Crystals that contain arsenic and their calculated density and mean nearest-neighbour distance

For 11 crystals that contain arsenic, the table reports density and mean nearest-neighbour distance as obtained from calculations with PBE+D3(BJ). These calculations were carried out in VASP. The column of mean atomic masses is derived from the formulas, not from the calculations.

```json
[
  {"crystal": "AlB7As2N6", "structure": "Pm", "density (g/cm³)": 2.9, "mean nearest-neighbour distance (Å)": 1.608, "mean atomic mass (u)": 21.03},
  {"crystal": "Al3Ga3As2N4", "structure": "Amm2", "density (g/cm³)": 4.6, "mean nearest-neighbour distance (Å)": 2.022, "mean atomic mass (u)": 41.33},
  {"crystal": "As2Te2O", "structure": "P4/nmm", "density (g/cm³)": 6.4, "mean nearest-neighbour distance (Å)": 2.490, "mean atomic mass (u)": 84.21},
  {"crystal": "AlCuAsI", "structure": "R3m", "density (g/cm³)": 5.4, "mean nearest-neighbour distance (Å)": 2.503, "mean atomic mass (u)": 73.09},
  {"crystal": "MgCdAsCl", "structure": "P3m1", "density (g/cm³)": 3.7, "mean nearest-neighbour distance (Å)": 2.546, "mean atomic mass (u)": 61.77},
  {"crystal": "WAsBr", "structure": "P6_3mc", "density (g/cm³)": 9.5, "mean nearest-neighbour distance (Å)": 2.570, "mean atomic mass (u)": 112.89},
  {"crystal": "Cd2AsCl", "structure": "R3m", "density (g/cm³)": 4.8, "mean nearest-neighbour distance (Å)": 2.619, "mean atomic mass (u)": 83.80},
  {"crystal": "TaWAs2Cl2", "structure": "P-6m2", "density (g/cm³)": 8.8, "mean nearest-neighbour distance (Å)": 2.626, "mean atomic mass (u)": 97.59},
  {"crystal": "SbAsTe2Se", "structure": "P2_1/m", "density (g/cm³)": 6.4, "mean nearest-neighbour distance (Å)": 2.841, "mean atomic mass (u)": 106.17},
  {"crystal": "Bi2As2Te3Se3", "structure": "Cm", "density (g/cm³)": 7.2, "mean nearest-neighbour distance (Å)": 2.880, "mean atomic mass (u)": 118.75},
  {"crystal": "BiAsTe2Se", "structure": "R3m", "density (g/cm³)": 7.2, "mean nearest-neighbour distance (Å)": 2.922, "mean atomic mass (u)": 123.61}
]
```

Crystals with a larger mean nearest-neighbour distance tend to have a higher mean atomic mass. A counterexample is found in MgCdAsCl and As2Te2O. With 2.546 Å against 2.490 Å, MgCdAsCl has the larger mean nearest-neighbour distance. With 61.77 u against 84.21 u, its mean atomic mass is still lower than that of As2Te2O. The comparison of TaWAs2Cl2 with WAsBr gives a further counterexample. Although TaWAs2Cl2 has a larger mean nearest-neighbour distance than WAsBr (2.626 Å against 2.570 Å), its mean atomic mass is lower (97.59 u against 112.89 u). The mean nearest-neighbour distance is almost identical for MgCdAsCl (2.546 Å) and WAsBr (2.570 Å). The mean atomic mass, by contrast, is 61.77 u for MgCdAsCl and 112.89 u for WAsBr.